## Comparing mean nearest-neighbour distance and band gap across crystals that contain tellurium

The mean nearest-neighbour distance and band gap shown below were not measured but calculated, with PBEsol in VASP 6.6.1, for 9 crystals that contain tellurium.

```
crystal     structure  mean nearest-neighbour distance (Å)  band gap (eV)
Zn5Te4Se        I-4m2                                 2.58           1.09
BeHg2Te3         P3m1                                 2.62           0.00
AlGaHgTe4         I-4                                 2.66           1.10
MnCd2Te2Se       Imm2                                 2.67           0.27
PtTe2            Pa-3                                 2.71           0.00
Ga2GeTe4        I-4m2                                 2.78           0.00
K2Cu2TeSe        P4mm                                 2.82           0.42
GaSbTe2Se        Imm2                                 2.89           0.00
K4SnTe4         P-43m                                 3.05           0.81
```

If we compare the band gap with the mean nearest-neighbour distance, no clear pattern appears in these data.

Band gaps from PBEsol are generally smaller than what measurements give, and this should be kept in mind when reading them.